# Fermi velocity and density of states near the Fermi level across a set of crystals that contain antimony

In this section we turn to 8 crystals that contain antimony, whose Fermi velocity and density of states near the Fermi level were calculated with PBEsol using VASP 6.6.1 and are set out in the table below. The mean atomic mass is listed alongside the calculated values, although it follows simply from the composition given by the formula.

```
crystal           mean Fermi velocity (×10⁵ m/s)  mean atomic mass (u)  DOS within 0.2 eV of the Fermi level (states/eV per atom)
InAlSb2 (Cm)                                9.16                  96.3                                                       0.42
NiCuPdSb (Pmmm)                             4.47                  87.6                                                       0.69
GaBSbAs (R3m)                               8.94                  69.3                                                       0.36
In2SbAs (Cm)                                8.82                 106.6                                                       0.41
In2SbN (P4/mmm)                             5.34                  91.4                                                       0.58
AuSbAsI (R3m)                               5.81                 130.1                                                       0.62
GaAlSb2 (P4/mmm)                            8.53                  85.1                                                       0.54
BaSb2 (P6/mmm)                              5.30                 127.0                                                       0.55
```

Comparing the density of states near the Fermi level with the Fermi velocity, one finds that a higher density of states near the Fermi level goes with a lower Fermi velocity in most of the table. A departure from this tendency is seen for AuSbAsI and BaSb2. Of the two, AuSbAsI has the higher density of states near the Fermi level, 0.62 states/eV per atom compared with 0.55 states/eV per atom, whereas its Fermi velocity, 5.81 ×10⁵ m/s, is higher than the 5.30 ×10⁵ m/s of BaSb2.

The highest Fermi velocity in the table belongs to InAlSb2 and the lowest to NiCuPdSb, the two values being 9.16 ×10⁵ m/s and 4.47 ×10⁵ m/s. A similar density of states near the Fermi level does not imply a similar Fermi velocity, as GaAlSb2 and BaSb2 show: their densities of states near the Fermi level of 0.54 states/eV per atom and 0.55 states/eV per atom nearly coincide, while their Fermi velocities are 8.53 ×10⁵ m/s and 5.30 ×10⁵ m/s.